**Films with (100) faces, electron affinity and ionisation energy from calculation**

We report calculated electron affinity and ionisation energy for 9 films with (100) faces. Calculations used PBE in VASP 6.6.1. Structural relaxation was performed with PBEsol before the property calculations.

```
crystal,crystal structure,film,electron affinity (eV),ionisation energy (eV)
Al2GaAs3(100),I-4m2,6.0 Å,5.0,5.2
Si3Ge2C(100),Imm2,9.0 Å,4.8,4.8
TaAs(100),I4_1md,3.4 Å,4.8,4.9
Cd2Pb3Te5(100),C2/m,6.4 Å,4.5,4.7
Ge2Sb2Te5(100),P-1,10.2 Å,4.3,4.5
NaLaCd4P4(100),P2/m,21.0 Å,3.3,4.3
NaAlGe(100),P4/nmm,4.2 Å,3.0,3.1
AlBN2(100),Pmn2_1,12.7 Å,2.2,5.0
HfO2(100),P4_2/nmc,3.6 Å,2.2,6.1
```

The data give no consistent trend linking ionisation energy to electron affinity.